Calculated formation energy, electronic permittivity and lattice parameter a are given for 6 crystals of space group I4_1md. The calculations used PBEsol and were run in the unnamed plane-wave code.

| crystal | formation energy (eV/atom) | electronic relative permittivity | a (Å) |
|---|---|---|---|
| Ga2TeSe2 | -0.474 | 7.352 | 7.2607 |
| Ga2TeS2 | -0.574 | 6.819 | 7.0651 |
| In2TeS2 | -0.458 | 6.102 | 7.5352 |
| Al2TeS2 | -0.863 | 5.954 | 7.0315 |
| HfSiO4 | -2.982 | 4.414 | 6.3921 |
| MgZnF4 | -2.915 | 2.306 | 6.6171 |

- Of the crystals listed, Ga2TeSe2 has the highest electronic permittivity, at 7.352, and MgZnF4 the lowest, at 2.306.
- A higher formation energy mostly goes with a higher electronic permittivity in this set.
- In2TeS2 and Ga2TeSe2 do not follow this tendency. In2TeS2 has the higher formation energy (-0.458 eV/atom against -0.474 eV/atom), but its electronic permittivity (6.102) is lower than that of Ga2TeSe2 (7.352).
- The electronic permittivity shows no steady trend along Al2TeS2 5.954, Ga2TeS2 6.819, In2TeS2 6.102.